Calculated distance to the site's neighbours, change in volume per atom and maximum gap near the Fermi level of point defects in crystals that contain germanium

The following table gives 6 point defects in crystals that contain germanium together with their distance to the site's neighbours, change in volume per atom and maximum gap near the Fermi level, as obtained from PBEsol calculations run in SIESTA 5.4.2.

```
crystal      crystal structure                      defect  mean distance to neighbours (Å)  change in volume (%)  max. gap near the Fermi level (eV)
K2Ge2Pb2O7                 P-3  Cs-doped, cell of 39 atoms                             3.03                  1.27                                2.83
Ge3N4                    I-43d                    16.7% In                             2.05                  7.31                                0.99
Si2Ge3Sn                    Cm                      25% Al                             2.51                  1.50                                0.35
GeSn3O8                   Pmmm   N-doped, cell of 24 atoms                             2.08                  0.87                                0.27
Ge2Sn2Te3Se                 Cm                    8.33% Br                             3.13                  0.01                                0.25
Mg2Ge             antifluorite   P-doped, cell of 24 atoms                             2.78                 -0.95                                0.20
```

The maximum gap near the Fermi level ranges from 0.20 eV for P-doped Mg2Ge up to 2.83 eV for Cs-doped K2Ge2Pb2O7. If you sort the table by maximum gap near the Fermi level, you will find that a larger maximum gap near the Fermi level generally means a larger change in volume per atom.

Cs-doped K2Ge2Pb2O7 and Ge3N4 with 16.7% In are an example that does not fit. Although the maximum gap near the Fermi level of Cs-doped K2Ge2Pb2O7 is larger (2.83 eV, versus 0.99 eV for Ge3N4 with 16.7% In), its change in volume per atom is smaller (1.27 %, versus 7.31 %). The mean maximum gap near the Fermi level is 0.29 eV for the 3 crystals that contain tin and 1.34 eV for all other crystals in the table.